**Results for films with (100) faces: minimum direct gap and electron affinity**

Below are 17 films with (100) faces, each with its minimum direct gap and electron affinity as calculated with PBE in CP2K 2026.2. Before these calculations, we relax all crystal structures with PBEsol.

```
crystal          crystal structure              film  minimum direct gap (eV)  electron affinity (eV)
GeO2(100)                 P4_2/mnm             6.6 Å                      2.3                    6.34
TiO2(100)                 P4_2/mnm            11.5 Å                      2.1                    5.53
Al2In2S5O(100)                  C2             4.5 Å                      1.1                    5.14
GaIn2P3(100)                  Imm2             6.1 Å                      1.0                    4.73
AlPO4(100)                     I-4            10.1 Å                      3.9                    4.40
Al4GaAs5(100)                  I-4            13.5 Å                      0.6                    4.35
Ag2S(100)                     Cmcm             7.0 Å                      1.3                    4.20
ZnGeN2(100)                 Pna2_1             5.4 Å                      1.7                    4.08
Al3In2AsP4(100)               Imm2             4.0 Å                      2.1                    3.83
SiGe(100)                     Iba2   6.8 Å, H-capped                      0.9                    3.71
SiGe2Sn(100)                Pmn2_1  10.3 Å, H-capped                      1.0                    3.56
ZnSiN2(100)                 Pna2_1             7.9 Å                      2.2                    3.47
Sc5AlN6(100)                  C2/m             6.6 Å                      0.4                    2.84
LaCuSeO(100)                P4/nmm             4.0 Å                      1.2                    2.76
ScInN2(100)                   C2/m            20.6 Å                      2.0                    2.59
Mg5ZnO6(100)                  C2/m             6.3 Å                      3.3                    2.09
BaHCl(100)                  P4/nmm            10.9 Å                      3.4                    1.21
```

Sorting by electron affinity leaves the minimum direct gap without a recognizable pattern. The electron affinity hardly separates AlPO4(100) (4.40 eV) from Al4GaAs5(100) (4.35 eV), while the minimum direct gap does: 3.9 eV against 0.6 eV. Of all entries, GeO2(100) reaches the largest electron affinity (6.34 eV), while BaHCl(100) shows the smallest (1.21 eV).